### Crystals of four elements and their calculated mean nearest-neighbour distance, formation energy and density

Listed below are the mean nearest-neighbour distance, formation energy and density of 7 crystals of four elements. The values were calculated with VASP 6.6.1 at the PBEsol+D3(BJ) level.

| crystal | structure | mean nearest-neighbour distance (Å) | formation energy (eV/atom) | density (g/cm³) |
|---|---|---|---|---|
| Mg3ZnSn2O8 | R-3m | 1.9984 | -2.2186 | 5.354 |
| Ga2In2SbAs3 | Pm | 2.5022 | -0.1244 | 5.735 |
| MgCdHgTe3 | P3m1 | 2.7661 | -0.3553 | 6.072 |
| ZnIn2SiO6 | P-6m2 | 1.8976 | -1.8003 | 6.112 |
| In3AuP2Te2 | P-4m2 | 2.5898 | -0.0841 | 6.367 |
| ZnIn2GeO6 | P-6m2 | 1.9627 | -1.5553 | 6.508 |
| ZnIn2SnO6 | P-6m2 | 2.0324 | -1.5431 | 6.745 |

A larger mean nearest-neighbour distance is generally accompanied by a higher formation energy, although the trend is not strict. An exception is provided by Mg3ZnSn2O8 and ZnIn2SiO6: Mg3ZnSn2O8 has the larger mean nearest-neighbour distance (1.9984 Å against 1.8976 Å), yet its formation energy is lower (-2.2186 eV/atom against -1.8003 eV/atom).